Here we look at 13 crystals that contain carbon. Their minimum direct gaps, given in the table, come from calculations with r2SCAN carried out in Quantum ESPRESSO 7.5. Before these calculations, the structures were relaxed with PBE, a different method. Unlike the other columns, the mean atomic mass needs no calculation of this kind, since it follows from the formula.

| crystal | minimum direct gap (eV) | mean atomic mass (u) |
|---|---|---|
| HfTiSi2C4 (P3m1) | 1.31 | 41 |
| NaC (I4_1/acd) | 3.84 | 18 |
| Sc2CS (P3m1) | 1.59 | 33 |
| HfSiC2 (P6_3mc) | 1.32 | 58 |
| SrC2 (I4/mmm) | 2.84 | 37 |
| Al2CS (P3m1) | 2.52 | 25 |
| BaMgC2O6 (R-3m) | 4.79 | 28 |
| TiSi5C6 (P3m1) | 1.66 | 22 |
| HfSi5C6 (P3m1) | 1.41 | 33 |
| CO2 (P6_222) | 6.78 | 15 |
| LiC (Immm) | 3.92 | 9 |
| ZrSiC2 (P6_3mc) | 1.17 | 36 |
| BC2N (Pmm2) | 2.08 | 12 |

The minimum direct gap ranges from 1.17 eV for ZrSiC2 up to 6.78 eV for CO2. As a rule, though not without exceptions, a larger minimum direct gap goes together with a lower mean atomic mass in this table.

A case that runs against it is BaMgC2O6, whose minimum direct gap of 4.79 eV exceeds the 2.08 eV of BC2N, while its mean atomic mass of 28 u is higher than the value for BC2N, 12 u. Among the crystals, 5 contain silicon. Their mean minimum direct gap is 1.37 eV, against 3.54 eV for the others.